The table lists 18 crystals that contain titanium together with their formation energy, mean nearest-neighbour distance, density and net spin moment per atom, as calculated with PBE in VASP.

```
crystal     structure  formation energy (eV/atom)  mean nearest-neighbour distance (Å)  density (g/cm³)  net moment per atom (μB)
TiNbCo6        P4/mmm                     -0.2158                                 2.54             8.65                     0.531
TiMnHg2O6      P4/mmm                     -1.2942                                 2.06             8.65                     0.305
TiCoNiCu         P4mm                     -0.2407                                 2.50             7.77                     0.071
TiIn3N4         Pm-3m                      0.0234                                 2.32             7.50                     0.111
Gd3TiC          Pm-3m                      0.0913                                 2.71             7.03                     5.076
CaTiRuPbO6        I-4                     -2.0528                                 2.09             6.76                     0.200
TiTaO4          I-4m2                     -2.8598                                 2.01             6.37                     0.132
BaSrTiRuO6       P4mm                     -2.4559                                 2.14             6.15                     0.071
TiCu             C2/m                      0.0409                                 2.53             6.14                     0.162
Hf2TiVSe8          Pm                     -0.9012                                 2.48             5.87                     0.083
SmTiSO2        P4/mmm                     -2.5048                                 2.23             5.72                     1.150
Ti2NbVSe8        Pmmm                     -0.7852                                 2.50             5.30                     0.110
BaTiO2            R3m                     -2.1025                                 2.08             4.91                     0.262
SrCaTiFeO6      F-43m                     -2.5345                                 2.05             4.83                     0.200
Ca2TiRuO6        I4/m                     -2.4814                                 2.06             4.66                     0.200
Hf2TiVO8           Pm                     -3.0581                                 1.88             4.35                     0.083
TiV2CrO8         C2/m                     -2.4140                                 1.77             3.75                     0.311
TiVO4          Pmc2_1                     -2.7172                                 1.83             2.73                     0.167
```

Put side by side, the formation energy and net spin moment per atom values show no clear pattern.

As a caveat, this kind of calculation does not show which of these crystals can be made, and some exist only on paper.